The following table contains calculated values: the density and volume per atom of 12 crystals of space group P6_3/mmc, obtained with PBEsol in Quantum ESPRESSO. The mean atomic mass is not a result of the calculations. It follows directly from the chemical formula.

```json
[
  {"crystal": "LiS", "mean atomic mass (u)": 19.5, "density (g/cm³)": 2.0, "volume per atom (Å³)": 15.82},
  {"crystal": "CrMoN2", "mean atomic mass (u)": 44.0, "density (g/cm³)": 8.3, "volume per atom (Å³)": 8.82},
  {"crystal": "Mn2Sn", "mean atomic mass (u)": 76.2, "density (g/cm³)": 8.3, "volume per atom (Å³)": 15.22},
  {"crystal": "Sc2GaN3", "mean atomic mass (u)": 33.6, "density (g/cm³)": 4.5, "volume per atom (Å³)": 12.44},
  {"crystal": "SrMg2", "mean atomic mass (u)": 45.4, "density (g/cm³)": 2.5, "volume per atom (Å³)": 30.35},
  {"crystal": "CaIn2P2", "mean atomic mass (u)": 66.3, "density (g/cm³)": 4.6, "volume per atom (Å³)": 24.13},
  {"crystal": "Mn3Sn", "mean atomic mass (u)": 70.9, "density (g/cm³)": 8.9, "volume per atom (Å³)": 13.25},
  {"crystal": "BaGeO3", "mean atomic mass (u)": 51.6, "density (g/cm³)": 6.2, "volume per atom (Å³)": 13.90},
  {"crystal": "NbCo2", "mean atomic mass (u)": 70.3, "density (g/cm³)": 9.6, "volume per atom (Å³)": 12.21},
  {"crystal": "Ir5B4", "mean atomic mass (u)": 111.6, "density (g/cm³)": 16.9, "volume per atom (Å³)": 10.97},
  {"crystal": "Zr2TeN2", "mean atomic mass (u)": 67.6, "density (g/cm³)": 6.9, "volume per atom (Å³)": 16.31},
  {"crystal": "KCuO", "mean atomic mass (u)": 39.5, "density (g/cm³)": 4.3, "volume per atom (Å³)": 15.29}
]
```

The density is highest for Ir5B4, at 16.9 g/cm³, and lowest for LiS, at 2.0 g/cm³. As the mean atomic mass increases, the density mostly increases too. CaIn2P2 and CrMoN2 form an exception: with mean atomic mass values of 66.3 u and 44.0 u, the density of CaIn2P2 (4.6 g/cm³) is lower than that of CrMoN2 (8.3 g/cm³). Its atoms taking up more room (24.13 Å³ against 8.82 Å³), CaIn2P2 is the less dense of the two, even though its atoms are heavier than those of CrMoN2.